**Crystals that contain molybdenum compared by density and mean nearest-neighbour distance**

For 16 crystals that contain molybdenum, the following table gives the density and mean nearest-neighbour distance as calculated with MACE-MPA-0 in MACE. The mean atomic mass is fixed by the formula, so it is not a calculated result like the rest.

| crystal | density (g/cm³) | mean atomic mass (u) | mean nearest-neighbour distance (Å) |
|---|---|---|---|
| Ta3Mo2 (Fmmm) | 14.2 | 146.95 | 2.74 |
| NbWMo (P3m1) | 12.4 | 124.23 | 2.77 |
| PtRh2Mo (Pmm2) | 14.0 | 124.21 | 2.73 |
| NbMo2 (P-3m1) | 9.6 | 94.94 | 2.77 |
| TiMo2 (CdI2 type) | 8.4 | 79.92 | 2.71 |
| Ta2WMoSi8 (Cmm2) | 8.6 | 72.20 | 2.62 |
| Ni2Mo (Immm) | 9.5 | 71.11 | 2.57 |
| HfNb2MoN4 (P2/m) | 9.7 | 64.53 | 2.22 |
| TaCrMoC3 (P3m1) | 10.1 | 60.82 | 2.11 |
| Mo3Si4Ge2 (C2) | 7.2 | 60.61 | 2.57 |
| NbMoCN (P3m1) | 8.3 | 53.72 | 2.19 |
| Fe2NiMo2Si4 (P3m1) | 6.3 | 52.74 | 2.34 |
| Hf2TiMoO8 (Pm) | 7.7 | 52.40 | 2.02 |
| Ti2WMoSi8 (C222) | 6.1 | 50.02 | 2.53 |
| Cr2MoN3 (Immm) | 7.3 | 40.33 | 2.06 |
| NbMoO5 (I4mm) | 3.4 | 38.41 | 1.91 |

The mean atomic mass and the density mostly go up together in this table: a higher mean atomic mass usually comes with a higher density. TiMo2 goes against this: its mean atomic mass is higher than that of TaCrMoC3 (79.92 u against 60.82 u), yet its density is lower (8.4 g/cm³ against 10.1 g/cm³). TiMo2 has heavier atoms than TaCrMoC3, but they also take up more room, 15.839 Å³ per atom compared with 10.029 Å³. Density is mean atomic mass over volume per atom, so this larger volume is what makes TiMo2 the less dense crystal. The mean density is 11.0 g/cm³ among the 3 crystals that contain tantalum, compared with 8.5 g/cm³ among the rest.

These results do not show whether each crystal can be made. Some of them exist only on paper so far.